The density of states near the Fermi level and maximum atomic spin moment of point defects in crystals that contain vanadium

Using CP2K and LDA, we calculated the density of states near the Fermi level and maximum atomic spin moment for 13 point defects in crystals that contain vanadium, and the table shows the results. These calculations start from structures that had already been relaxed with another method, PBE+D3(BJ).

```
crystal    crystal structure                                                                      defect  DOS within 0.4 eV of the Fermi level (states/eV per atom)  max. spin moment of an atom (μB)
VBiSe4                 P-6m2                                                  Pb-doped, cell of 24 atoms                                                      0.643                               1.1
VBiC2                   P3m1                                                                      25% Zr                                                      0.395                               0.0
TiVS4                  P-3m1        Al-doped, −2.4% biaxial strain in the (0001) plane, cell of 24 atoms                                                      0.411                               0.0
VBiS4                  P-6m2                                                  Sn-doped, cell of 24 atoms                                                      0.674                               0.0
ScVTe2Se2              P-6m2                                                   P-doped, cell of 24 atoms                                                      0.671                               0.0
VMoS4                  P-6m2                                                Mo vacancy, cell of 23 atoms                                                      0.705                               0.5
VMoTe2S2                P3m1                                         Te-on-Mo antisite, cell of 24 atoms                                                      0.512                               0.7
VPBr                  P6_3mc                                                  Se-doped, cell of 24 atoms                                                      0.693                               0.4
VSe2               CdI2 type  B interstitial, +1.5% biaxial strain in the (0001) plane, cell of 25 atoms                                                      0.650                               0.0
VSeS                    P3m1                                                                    8.33% Br                                                      0.614                               0.8
VS2                 P6_3/mmc                                            F interstitial, cell of 25 atoms                                                      0.535                               0.6
VMoSe2S2                P3m1                                                                      25% Bi                                                      0.411                               0.0
ScVSe2S2                P3m1                                  S vacancy (next to 3 Sc), cell of 23 atoms                                                      0.495                               1.0
```

In this table, maximum atomic spin moment and density of states near the Fermi level show no clear connection. The Mo vacancy in VMoS4 has the highest density of states near the Fermi level in the table, at 0.705 states/eV per atom, and VBiC2 with 25% Zr the lowest, at 0.395 states/eV per atom.